# Crystals that contain gallium: band gap, elastic constant C11 and volume per atom

The table below gives the band gap, elastic constant C11 and volume per atom of 6 crystals that contain gallium, which I calculated with RPBE+D3 in GPAW.

| crystal | structure | band gap (eV) | C11 (GPa) | volume per atom (Å³) |
|---|---|---|---|---|
| GaN | zinc blende | 1.5 | 251.69 | 12.1 |
| GaP | zinc blende | 1.7 | 126.12 | 21.1 |
| GaAs | wurtzite | 0.4 | 124.70 | 23.6 |
| GaAs | zinc blende | 0.4 | 102.74 | 23.6 |
| GaSb | zinc blende | 0.0 | 75.53 | 29.6 |
| Li2LaGa | Heusler | 0.0 | 62.85 | 21.1 |

Crystals with a higher elastic constant C11 mostly have a larger band gap as well. GaN and GaP go against this: GaN has the higher elastic constant C11 of the two (251.69 GPa against 126.12 GPa), yet its band gap is smaller (1.5 eV against 1.7 eV).